For 10 crystals of two elements I calculated the density and transverse speed of sound with PBEsol, using Quantum ESPRESSO. The results are in the table below.

| crystal | structure | density (g/cm³) | transverse speed of sound (km/s) |
|---|---|---|---|
| CuCl | rock salt | 5.277 | 1.393 |
| KCl | rock salt | 2.037 | 2.219 |
| GeTe | rock salt | 6.455 | 2.660 |
| BePd | CsCl type | 8.736 | 2.875 |
| YAs | rock salt | 5.723 | 3.077 |
| HfS | WC type | 10.505 | 3.127 |
| ZrAs | P6_3/mmc | 6.931 | 3.191 |
| SiGe3 | P3m1 | 4.650 | 3.294 |
| FeN | zinc blende | 6.383 | 3.511 |
| LiC | Immm | 1.383 | 4.639 |

Knowing the transverse speed of sound of a crystal here tells you little about its density. Transverse speed of sound ranges from 1.393 km/s for CuCl up to 4.639 km/s for LiC.